Mean nearest-neighbour distance and lattice parameter c for a set of crystals of the WC type

Below are mean nearest-neighbour distance and lattice parameter c of 14 crystals of the WC type. They come from PBE+rVV10L calculations run in VASP. The mean atomic mass comes directly from the formula, not from the calculations.

```
crystal  mean atomic mass (u)  mean nearest-neighbour distance (Å)  c (Å)
AuPt                   196.03                               2.8091   4.84
InAg                   111.34                               2.9776   4.66
LiRh                    54.92                               2.6533   4.34
InCu                    89.18                               2.7690   4.16
InNi                    86.76                               2.6690   3.97
InAu                   155.89                               2.8511   3.54
NbP                     61.94                               2.5402   3.34
TaP                    105.96                               2.5367   3.34
WP                     107.41                               2.4619   3.21
MoP                     63.46                               2.4543   3.19
NbN                     53.46                               2.2303   2.88
MoN                     54.98                               2.1828   2.85
WC                      97.93                               2.2029   2.84
MoC                     53.98                               2.1931   2.82
```

Sorting by the mean nearest-neighbour distance roughly sorts the crystals by the lattice parameter c as well, in the same direction. One exception involves InAu and LiRh. Of the two, InAu has the larger mean nearest-neighbour distance, 2.8511 Å to 2.6533 Å. Its lattice parameter c, at 3.54 Å, is smaller than the 4.34 Å of LiRh. The mean lattice parameter c is 2.95 Å among the 3 crystals that contain molybdenum. It is 3.74 Å among the others. Along InCu 4.16 Å, InAg 4.66 Å, InAu 3.54 Å, only one element changes, going down its group. The lattice parameter c rises at some steps and falls at others.